The table below lists 8 point defects in crystals that contain oxygen. For each crystal it gives the maximum atomic spin moment and gap between filled and empty levels. All values were calculated with PBE+U in VASP. Before these calculations, the structures were relaxed. The method used for that step was r2SCAN.

| crystal | crystal structure | defect | max. spin moment of an atom (μB) | gap between filled and empty levels (eV) |
|---|---|---|---|---|
| MnHO2 | P2_1/c | Cl-doped, cell of 32 atoms | 4.54 | 0.0 |
| KCrO2 | C2/m | H interstitial, cell of 33 atoms | 3.66 | 1.7 |
| MgTiO3 | C2/m | Ti vacancy, cell of 29 atoms | 0.95 | 0.0 |
| ZrTi3O8 | Pm | Ti interstitial, cell of 25 atoms | 0.94 | 0.6 |
| CaMo2PbO8 | I-4 | 12.5% Cl | 0.88 | 1.5 |
| Mg3Zn2CdO6 | P31m | Cu-doped, cell of 36 atoms | 0.58 | 0.0 |
| TiO2 | P6_422 | 16.7% F | 0.50 | 0.7 |
| YAlO3 | R32 | Zn-doped, cell of 40 atoms | 0.09 | 0.0 |

Next, compare the gap between filled and empty levels with the maximum atomic spin moment. In this table, the two show no clear relation.